This table contains 14 crystals with the half-Heusler structure that contain platinum. Their Young's modulus, maximum zone-centre phonon frequency without LO shift, bulk modulus and lattice parameter a were computed in UPET with PET-OMat-S.

| crystal | Young's modulus (GPa) | max. phonon at Γ, no LO shift (cm⁻¹) | bulk modulus (GPa) | a (Å) |
|---|---|---|---|---|
| PtIrSi | 225.51 | 349.53 | 224.0 | 5.681 |
| PtIrGe | 186.50 | 234.13 | 199.5 | 5.822 |
| CuPtIr | 75.70 | 265.77 | 192.0 | 5.741 |
| HfPtSi | 195.67 | 258.13 | 177.7 | 6.093 |
| PdPtSi | 99.01 | 309.22 | 172.6 | 5.731 |
| CoPtGe | 124.19 | 245.22 | 167.2 | 5.672 |
| TaGaPt | 164.53 | 194.02 | 166.2 | 6.062 |
| NbInPt | 152.84 | 179.23 | 145.9 | 6.285 |
| ZrPtGe | 149.64 | 200.59 | 141.1 | 6.204 |
| AlCuPt | 31.01 | 257.29 | 130.9 | 5.860 |
| MnPtP | 57.36 | 213.34 | 121.7 | 5.854 |
| LaPtSb | 82.55 | 146.53 | 86.3 | 6.862 |
| DyPtBi | 113.79 | 124.74 | 85.9 | 6.739 |
| GaInPt | 59.26 | 147.51 | 85.1 | 6.274 |

For LaPtSb a lattice parameter a of 6.862 Å was obtained, the largest in the set, and for CoPtGe one of 5.672 Å, the smallest. Where the lattice parameter a is larger, the maximum zone-centre phonon frequency without LO shift is mostly lower. This tendency is not followed by CuPtIr and CoPtGe. Although CuPtIr has the larger lattice parameter a (5.741 Å, compared with 5.672 Å for CoPtGe), its maximum zone-centre phonon frequency without LO shift of 265.77 cm⁻¹ is higher than the 245.22 cm⁻¹ of CoPtGe.